# Formation energy and volume per atom of crystals of space group R-3

Below are 8 crystals of space group R-3. Their formation energy and volume per atom come from calculations with PBE in Quantum ESPRESSO.

| crystal | formation energy (eV/atom) | volume per atom (Å³) |
|---|---|---|
| Li2FeOsN6 | 0.7099 | 9.629 |
| Cs2LiOs2O6 | -1.2120 | 26.892 |
| GaFeO3 | -1.4821 | 10.269 |
| MgCdC2O6 | -1.7197 | 10.740 |
| La2SnPbO6 | -2.3199 | 16.547 |
| La2GaInO6 | -2.5415 | 13.299 |
| La2MgMoO6 | -2.8109 | 12.792 |
| LuAl3O6 | -3.0610 | 9.813 |

In the table, the volume per atom ranges from 9.629 Å³ for Li2FeOsN6 to 26.892 Å³ for Cs2LiOs2O6. So Cs2LiOs2O6 has the largest volume per atom and Li2FeOsN6 the smallest volume per atom. We see no clear link between the formation energy and the volume per atom here.